### Films with (11-20) faces: calculated band gap, ionisation energy and electron affinity

For 7 films with (11-20) faces, the band gap, ionisation energy and electron affinity given below were obtained from PBE+D3 calculations performed in CP2K 2026.2. The crystal structures had been relaxed beforehand with PBEsol.

| crystal | crystal structure | film | band gap (eV) | ionisation energy (eV) | electron affinity (eV) |
|---|---|---|---|---|---|
| Mg2ZnS3(11-20) | P-3m1 | 5.4 Å | 0.214 | 4.588 | 4.37 |
| CsBrF6(11-20) | R-3 | 4.0 Å | 3.746 | 8.108 | 4.36 |
| MgZn3O4(11-20) | P3m1 | 8.1 Å | 1.674 | 5.880 | 4.21 |
| GaIn4As3P2(11-20) | R3m | 8.4 Å | 1.095 | 5.026 | 3.93 |
| AlGa2As3(11-20) | P3m1 | 4.0 Å | 1.667 | 5.378 | 3.71 |
| Zn2SeS(11-20) | P3m1 | 5.8 Å | 2.594 | 6.032 | 3.44 |
| SiGe3Sn2(11-20) | P3m1 | 6.3 Å, H-capped | 1.217 | 4.393 | 3.18 |

Across the table, ionisation energy and band gap tend to increase together: crystals with a higher ionisation energy mostly have a larger band gap. Mg2ZnS3(11-20) and SiGe3Sn2(11-20) depart from this tendency. Mg2ZnS3(11-20) has the higher ionisation energy (4.588 eV against 4.393 eV), yet its band gap (0.214 eV) is smaller than that of SiGe3Sn2(11-20) (1.217 eV).